Collected below are the density and lattice parameter a of 16 crystals of space group P-43m that contain arsenic, obtained from SevenNet-l3i5 calculations carried out with SevenNet. The mean atomic mass is not a calculated result. It follows directly from the chemical formula.

```
crystal,density (g/cm³),mean atomic mass (u),a (Å)
In4AsN3,6.4,72,5.31
Al4As3N,3.7,43,5.38
Ga4As3N,5.4,65,5.42
Al3BAs4,3.9,49,5.51
Ga4AsP3,4.3,56,5.55
Ga4As3P,4.8,67,5.68
GaAl3As4,3.9,56,5.75
V4Fe4Bi3As,9.4,94,5.84
In4As3N,5.8,87,5.85
Al3InAs4,4.1,62,5.85
Ga4SbAs3,5.1,78,5.86
In4AsP3,4.8,78,6.02
Ga4Sb3As,5.3,90,6.07
AlIn3As4,5.0,84,6.08
In4As3P,5.1,89,6.13
Na3AsS4,1.3,34,6.94
```

The density ranges from 1.3 g/cm³ for Na3AsS4 to 9.4 g/cm³ for V4Fe4Bi3As. Where the mean atomic mass is higher, the density is usually higher too. Counter to this trend, the mean atomic mass of In4As3P (89 u) is higher than that of In4AsN3 (72 u), and yet the density of In4As3P (5.1 g/cm³) is lower than that of In4AsN3 (6.4 g/cm³). Why In4As3P is less dense than In4AsN3 despite its heavier atoms follows from the volumes per atom, 28.85 Å³ and 18.73 Å³. Density equals mean atomic mass over volume per atom, and the greater volume in In4As3P outweighs the greater mass.